Tabulated are calculated bulk moduli (PBE, the unnamed code) for 13 crystals of two elements. Unlike the other columns, the mean atomic mass is fixed by the formula alone.

\begin{tabular}{lrr}
\hline
crystal & bulk modulus (GPa) & mean atomic mass (u) \\
\hline
Be2C (antifluorite) & 202 & 10 \\
BC5 (I-4m2) & 378 & 12 \\
Na2O (antifluorite) & 45 & 21 \\
TiO2 (I4\_1/amd) & 173 & 27 \\
ZrH2 (I4/mmm) & 130 & 31 \\
ZrB2 (AlB2 type) & 238 & 38 \\
ZnSe (F-43m) & 57 & 72 \\
PtAl2 (fluorite) & 129 & 83 \\
NbAs (I4\_1md) & 160 & 84 \\
TaN (Fm-3m) & 331 & 97 \\
W2C (P-3m1) & 313 & 127 \\
BiTe (Fm-3m) & 47 & 168 \\
LaBi (Fm-3m) & 47 & 174 \\
\hline
\end{tabular}

Among these crystals, BC5 shows the highest bulk modulus and Na2O the lowest, with 378 GPa and 45 GPa. The mean atomic mass appears unrelated to the bulk modulus within this set.